**Calculated elastic constant C11, Young's modulus and minimum optical phonon frequency of crystals of space group P3m1**

The table lists elastic constant C11, Young's modulus and minimum optical phonon frequency for 15 crystals of space group P3m1. All values were calculated with PBEsol in the unnamed code.

| crystal | C11 (GPa) | Young's modulus (GPa) | min. optical phonon at Γ (cm⁻¹) |
|---|---|---|---|
| Zn2HgTe2Se | 81.61 | 53.0 | 26.27 |
| MgZn2CdS4 | 98.30 | 63.0 | 41.55 |
| Zn3Te2Se | 92.77 | 65.4 | 27.45 |
| CdSn2Se2S | 96.35 | 65.8 | 56.43 |
| Al2BiP | 91.66 | 68.8 | 24.95 |
| AlGaSbAs | 106.12 | 83.0 | 37.61 |
| Al2SbP | 115.52 | 87.5 | 63.63 |
| Ga3SbAs2 | 111.92 | 89.0 | 43.69 |
| CuAuPd2 | 270.56 | 149.0 | 55.65 |
| Ti3Al2RuN2 | 282.21 | 245.3 | 85.62 |
| Y3ScAl4In4N12 | 337.94 | 249.7 | 107.51 |
| Ti3NbAl2N2 | 321.13 | 293.9 | 97.94 |
| TiTaN | 453.60 | 333.9 | 165.24 |
| NbWC | 517.94 | 402.3 | 167.81 |
| HfNbV2N4 | 574.32 | 458.9 | 108.68 |

A higher elastic constant C11 mostly goes with a higher minimum optical phonon frequency here. Compare AlGaSbAs (elastic constant C11 106.12 GPa, minimum optical phonon frequency 37.61 cm⁻¹) with CdSn2Se2S (elastic constant C11 96.35 GPa, minimum optical phonon frequency 56.43 cm⁻¹). AlGaSbAs has the higher elastic constant C11, yet the lower minimum optical phonon frequency. The highest minimum optical phonon frequency is found for NbWC (167.81 cm⁻¹), the lowest for Al2BiP (24.95 cm⁻¹).